## Minimum direct gap and ionisation energy of films that contain oxygen from calculation

For 13 films that contain oxygen, the following table gives the minimum direct gap and ionisation energy. These values come from calculations with PBE, carried out in CP2K 2026.2. The structures used here were not relaxed with the same method but had been relaxed beforehand with PBEsol.

```
crystal,crystal structure,film,minimum direct gap (eV),ionisation energy (eV)
CdSnO3(001),Pnma,5.5 Å,1.025,6.3
ZrSeO(001),P2_13,5.8 Å,1.886,5.3
ZrHfO4(010),P2_1/m,5.4 Å,3.167,5.9
Mg2Pt3O8(0001),R-3m,9.7 Å,1.796,7.0
AlHO2(010),Pnma,4.3 Å,3.902,8.6
GeSnO4(010),Cmmm,9.8 Å,0.876,7.3
SiGeO4(001),P-42_1m,16.7 Å,0.932,6.3
Y2TeO6(10-11),R-3,14.7 Å,2.869,5.9
GeO2(001),Pbcn,4.8 Å,3.504,8.5
ZrTiO4(100),C2/m,12.2 Å,3.430,7.2
TiSiO4(100),Cmmm,9.4 Å,0.754,7.5
Cu2O(111),Pn-3m,7.3 Å,0.594,4.9
BaTa2O6(100),Pbam,6.1 Å,3.527,5.7
```

In this table, the ionisation energy and the minimum direct gap show no clear relation to each other. GeSnO4(010) and ZrTiO4(100) have nearly the same ionisation energy, 7.3 eV and 7.2 eV, yet their minimum direct gap differs clearly, at 0.876 eV and 3.430 eV respectively. AlHO2(010) stands out with a minimum direct gap of 3.902 eV, the largest in the table, while the minimum direct gap of Cu2O(111), at 0.594 eV, is the smallest.